Below are 9 crystals of four elements. Their maximum atomic spin moments come from PBE calculations run in FLEUR. The crystal structures were relaxed beforehand with PBEsol, a different method from the one used for these values. Mean atomic masses are given for comparison. They follow from the formula and are not an output of the calculations.

```
crystal	structure	max. spin moment of an atom (μB)	mean atomic mass (u)
Fe2Co3Ni3Pd	P31m	2.6	63.44
FePdSn2Pb2	C2	2.2	135.68
NaNdMgHg	F-43m	3.5	98.03
MgMnSeS	R3m	4.3	47.57
Mn2Al4CoCu	Pmmm	2.1	42.54
Li4NbCo3O8	R-3m	2.7	26.59
MnFe2Co3Ni6	Pmm2	2.9	57.97
MnPtTeSe	Pmma	3.2	114.15
CdFeTeS	Pmmm	3.0	81.98
```

Knowing the maximum atomic spin moment of a crystal in this set says little about its mean atomic mass. These calculations say nothing about whether each crystal can be made, and some of them exist only on paper.